Formation energy and volume per atom of crystals that contain ruthenium, a worked exercise

For this exercise we take 19 crystals that contain ruthenium and tabulate their formation energy and volume per atom. Every value was calculated with LDA, using SIESTA.

```json
[
  {"crystal": "RuSe4 (C2/m)", "formation energy (eV/atom)": -0.16, "volume per atom (Å³)": 20.5},
  {"crystal": "Nb3Ru (Fm-3m)", "formation energy (eV/atom)": -0.21, "volume per atom (Å³)": 16.0},
  {"crystal": "Ta2RuW (Heusler)", "formation energy (eV/atom)": -0.28, "volume per atom (Å³)": 15.6},
  {"crystal": "NbRu (CsCl type)", "formation energy (eV/atom)": -0.14, "volume per atom (Å³)": 15.3},
  {"crystal": "TiNb4Ru5 (P4/mmm)", "formation energy (eV/atom)": -0.30, "volume per atom (Å³)": 15.0},
  {"crystal": "TiRu (CsCl type)", "formation energy (eV/atom)": -0.78, "volume per atom (Å³)": 13.9},
  {"crystal": "TiAl3Ru2 (Pmmm)", "formation energy (eV/atom)": -0.52, "volume per atom (Å³)": 13.8},
  {"crystal": "Co2PdRuSi8 (P4/mmm)", "formation energy (eV/atom)": -0.46, "volume per atom (Å³)": 13.6},
  {"crystal": "Ni3RuSi8 (P4/mmm)", "formation energy (eV/atom)": -0.45, "volume per atom (Å³)": 13.2},
  {"crystal": "CoRu2W (P-6m2)", "formation energy (eV/atom)": 0.16, "volume per atom (Å³)": 13.1},
  {"crystal": "Sr2ZrRuO6 (P4/mbm)", "formation energy (eV/atom)": -3.13, "volume per atom (Å³)": 12.3},
  {"crystal": "Al2NiRu (P4/mmm)", "formation energy (eV/atom)": -0.73, "volume per atom (Å³)": 12.2},
  {"crystal": "Sr2NbRuO6 (P4/mbm)", "formation energy (eV/atom)": -2.93, "volume per atom (Å³)": 12.1},
  {"crystal": "Hf3CoRu2B3 (Amm2)", "formation energy (eV/atom)": -0.81, "volume per atom (Å³)": 12.0},
  {"crystal": "TiRuBi2O6 (R3)", "formation energy (eV/atom)": -1.97, "volume per atom (Å³)": 11.7},
  {"crystal": "Ru3O8 (Cmmm)", "formation energy (eV/atom)": -1.21, "volume per atom (Å³)": 10.7},
  {"crystal": "Ru3WO8 (Pmmm)", "formation energy (eV/atom)": -1.72, "volume per atom (Å³)": 10.4},
  {"crystal": "ZrRu3N4 (C2/m)", "formation energy (eV/atom)": -0.53, "volume per atom (Å³)": 9.9},
  {"crystal": "TiRuCN (R3m)", "formation energy (eV/atom)": -0.74, "volume per atom (Å³)": 9.7}
]
```

The largest volume per atom in the table belongs to RuSe4, at 20.5 Å³, and the smallest to TiRuCN, at 9.7 Å³. Crystals with a larger volume per atom tend, on the whole, to have a higher formation energy as well. Compare Sr2ZrRuO6 with ZrRu3N4. The volume per atom of Sr2ZrRuO6 is larger (12.3 Å³ against 9.9 Å³), while its formation energy is lower (−3.13 eV/atom against −0.53 eV/atom).